# Fermi velocity and density of states near the Fermi level in crystals that contain palladium

Calculations with PBE in CP2K gave the Fermi velocity and density of states near the Fermi level of 11 crystals that contain palladium. The table shows the results. The mean atomic mass is not a calculated result. It follows from the formula.

| crystal | structure | mean Fermi velocity (×10⁵ m/s) | mean atomic mass (u) | DOS within 0.2 eV of the Fermi level (states/eV per atom) |
|---|---|---|---|---|
| Cu2PdPt | C2/m | 6.0 | 107 | 0.475 |
| MnPd | R-3m | 5.1 | 81 | 0.703 |
| AlGaPdPt | P4mm | 7.7 | 100 | 0.394 |
| Ag3Pd | I4/mmm | 9.9 | 108 | 0.294 |
| Zn2NiPd | P4/mmm | 5.7 | 74 | 0.422 |
| ZrInAuPd | P4mm | 5.3 | 127 | 0.440 |
| LaPd2 | P6/mmm | 4.3 | 117 | 0.619 |
| TiPd | Pmma | 2.8 | 77 | 1.209 |
| Zn2PdPt | P4/mmm | 7.7 | 108 | 0.324 |
| InCuAgPd | P3m1 | 8.3 | 98 | 0.345 |
| ScPd | CsCl type | 6.2 | 76 | 0.685 |

The lowest Fermi velocity belongs to TiPd (2.8 ×10⁵ m/s). The highest belongs to Ag3Pd (9.9 ×10⁵ m/s). There is an inverse trend between the Fermi velocity and the density of states near the Fermi level. Crystals with a higher Fermi velocity mostly show a lower density of states near the Fermi level. ScPd and ZrInAuPd go against this trend. ScPd has the higher Fermi velocity of the two, 6.2 ×10⁵ m/s against 5.3 ×10⁵ m/s. Yet its density of states near the Fermi level is higher: 0.685 states/eV per atom against 0.440 states/eV per atom.

The calculations say nothing about whether these crystals can be made. Some of them exist only on paper.